Change in volume per atom and maximum gap near the Fermi level calculated for bromine-doped crystals

The following table gathers 6 bromine-doped crystals. For each of them, the change in volume per atom and maximum gap near the Fermi level were obtained by calculation with r2SCAN in the unnamed plane-wave code.

```json
[
  {"crystal": "InCuTe2", "crystal structure": "I-42d", "defect": "Br-doped, cell of 32 atoms", "change in volume (%)": 0.790, "max. gap near the Fermi level (eV)": 0.2},
  {"crystal": "Ag3SeNO3", "crystal structure": "R3c", "defect": "Br-doped, cell of 32 atoms", "change in volume (%)": -1.441, "max. gap near the Fermi level (eV)": 0.8},
  {"crystal": "InAgS2", "crystal structure": "Pna2_1", "defect": "Br-doped, cell of 32 atoms", "change in volume (%)": 2.662, "max. gap near the Fermi level (eV)": 0.9},
  {"crystal": "BaTe", "crystal structure": "CsCl type", "defect": "Br-doped, cell of 32 atoms", "change in volume (%)": -0.862, "max. gap near the Fermi level (eV)": 1.3},
  {"crystal": "SiO2", "crystal structure": "C2/c", "defect": "Br-doped, cell of 36 atoms", "change in volume (%)": 11.790, "max. gap near the Fermi level (eV)": 2.9},
  {"crystal": "In2Si2O7", "crystal structure": "C2/m", "defect": "Br-doped, cell of 44 atoms", "change in volume (%)": 4.463, "max. gap near the Fermi level (eV)": 3.2}
]
```

The change in volume per atom tends to follow the maximum gap near the Fermi level. Crystals whose maximum gap near the Fermi level is larger mostly show a larger change in volume per atom, though not in every case. Br-doped Ag3SeNO3 is an exception: its maximum gap near the Fermi level is larger than that of Br-doped InCuTe2 (0.8 eV against 0.2 eV), yet its change in volume per atom is smaller, -1.441 % against 0.790 %. Averaged over the 3 crystals that contain oxygen, the maximum gap near the Fermi level comes to 2.3 eV, compared with 0.8 eV for the rest. Of all the crystals in the table, Br-doped In2Si2O7 has the largest maximum gap near the Fermi level, 3.2 eV, and Br-doped InCuTe2 the smallest, 0.2 eV.